This table reports calculated maximum atomic spin moment and density of states near the Fermi level for 7 point defects in crystals that contain copper. The calculations were made with LDA in GPAW.

```
crystal   crystal structure                               defect  max. spin moment of an atom (μB)  DOS within 0.4 eV of the Fermi level (states/eV per atom)
CuC2S2N2                  –    Fe-doped, sheet, cell of 35 atoms                               0.8                                                        0.3
CoNiCu                 P3m1  Cu-on-Co antisite, cell of 27 atoms                               1.5                                                        1.0
Al2CoCu              P4/mmm  Co-on-Al antisite, cell of 32 atoms                               0.9                                                        0.5
NiCu9Pt2             P4/mmm                             5.56% Mn                               3.2                                                        0.4
Cu                      fcc                              12.5% V                               1.8                                                        0.7
CrCuSe2                 R3m         Cr vacancy, cell of 27 atoms                               2.5                                                        0.3
AlCu                   R-3m           Fe-doped, cell of 32 atoms                               1.1                                                        0.4
```

At 3.2 μB, the maximum atomic spin moment of NiCu9Pt2 with 5.56% Mn is the largest in the set. The smallest maximum atomic spin moment belongs to Fe-doped CuC2S2N2, with 0.8 μB. Sorting the crystals by density of states near the Fermi level does not bring their maximum atomic spin moments into any recognizable pattern.